For 7 crystals of space group P3m1 I have computed the minimum direct gap, elastic constant C44, elastic constant C12 and basal-plane lattice thermal conductivity at 300 K with PBEsol, using VASP 6.6.1. The results are collected in the table below.

| crystal | minimum direct gap (eV) | C44 (GPa) | C12 (GPa) | basal-plane lattice thermal conductivity at 300 K (W/(m K)) |
|---|---|---|---|---|
| MgCdHgTe3 | 0.293 | 11 | 31.9 | 2.19 |
| ZnCd2Te3 | 0.652 | 14 | 31.5 | 4.77 |
| SrMg2AsP | 1.846 | 45 | 33.1 | 6.45 |
| Zn3Te2S | 0.366 | 22 | 37.5 | 7.49 |
| Al3SbP2 | 0.702 | 32 | 45.3 | 31.28 |
| Ga3AsP2 | 1.187 | 44 | 46.9 | 41.40 |
| Al4AsP3 | 1.935 | 34 | 58.3 | 49.59 |

By and large, basal-plane lattice thermal conductivity at 300 K and elastic constant C12 move in the same direction in this table. I note an exception in ZnCd2Te3 and MgCdHgTe3. Although ZnCd2Te3 has a higher basal-plane lattice thermal conductivity at 300 K (4.77 W/(m K)) than MgCdHgTe3 (2.19 W/(m K)), its elastic constant C12 of 31.5 GPa is lower than the 31.9 GPa found for MgCdHgTe3. No crystal in the table exceeds Al4AsP3 in elastic constant C12 (58.3 GPa), and none falls below ZnCd2Te3 (31.5 GPa). The 3 crystals that contain tellurium have a mean elastic constant C12 of 33.6 GPa, the others one of 45.9 GPa.